For 6 crystals with the zinc-blende structure, the lattice parameter a and density were calculated with PBE+MBD using VASP 6.6.1 and are given below.

```
crystal  a (Å)  density (g/cm³)
BN        3.60             3.52
BeTe      5.62             5.12
InAs      6.13             5.48
HgS       5.95             7.33
HgTe      6.59             7.60
HgSe      6.22             7.73
```

A larger lattice parameter a mostly goes with a higher density. InAs departs from this trend: its lattice parameter a of 6.13 Å exceeds the 5.95 Å of HgS, yet its density of 5.48 g/cm³ is lower than the 7.33 g/cm³ of HgS.